**The change in volume per atom and distance to the site's neighbours of point defects in crystals that contain nitrogen**

The table below lists the change in volume per atom and distance to the site's neighbours of 19 point defects in crystals that contain nitrogen, all calculated with PBE in ABINIT.

| crystal | crystal structure | defect | change in volume (%) | mean distance to neighbours (Å) |
|---|---|---|---|---|
| Ga2PN | P3m1 | 25% Si | -1.4 | 1.7504 |
| ScAl2GaN4 | Pm | 25% O, +1.6% biaxial strain in the (001) plane | -0.5 | 2.0103 |
| AlGa2PN2 | Cm | 25% Zn | 0.2 | 2.1584 |
| Sc2GaN3 | C2/m | Hf-doped, cell of 24 atoms | 0.3 | 2.2136 |
| Al4Ga4P3N5 | Pm | 20% C | 0.6 | 2.0248 |
| GaAlN2 | P3m1 | 12.5% C | 1.4 | 2.0284 |
| Si3N4 | P6_3/m | Ge-doped, cell of 28 atoms | 1.4 | 1.8330 |
| Ga2InN3 | P6_3mc | 16.7% C | 1.6 | 2.0545 |
| Ga3AlN4 | Pm | 12.5% C | 1.8 | 1.9810 |
| Al2Ga4PN5 | P3m1 | 20% O | 2.6 | 1.9893 |
| InAlN2 | P3m1 | Hg-doped, cell of 36 atoms | 2.6 | 2.3469 |
| AlIn2N3 | P-3m1 | 25% Sn | 2.8 | 2.3434 |
| Al5GaN6 | P31m | 16.7% C | 3.1 | 1.9843 |
| Sn3N4 | Fd-3m | 12.5% O | 3.1 | 2.2583 |
| GaN | wurtzite | P-doped, cell of 36 atoms | 3.6 | 2.2319 |
| AlGa2N3 | P3m1 | As-doped, cell of 36 atoms | 4.7 | 2.3130 |
| ScAlGaN3 | P3m1 | 16.7% S | 11.1 | 2.3820 |
| ZrN | NiAs type | 25% P | 11.2 | 2.6063 |
| Sc2AlN3 | P-3m1 | 16.7% Si | 11.3 | 2.7842 |

The distance to the site's neighbours ranges from 1.7504 Å for Ga2PN with 25% Si up to 2.7842 Å for Sc2AlN3 with 16.7% Si. There is a general tendency in the table for a larger distance to the site's neighbours to go along with a larger change in volume per atom. One exception is Hf-doped Sc2GaN3. Its distance to the site's neighbours of 2.2136 Å is larger than the 1.9843 Å of Al5GaN6 with 16.7% C, but its change in volume per atom, at 0.3 %, is smaller than that of Al5GaN6 with 16.7% C, at 3.1 %. The 13 crystals that contain gallium have a mean distance to the site's neighbours of 2.0863 Å, while the rest average 2.3620 Å.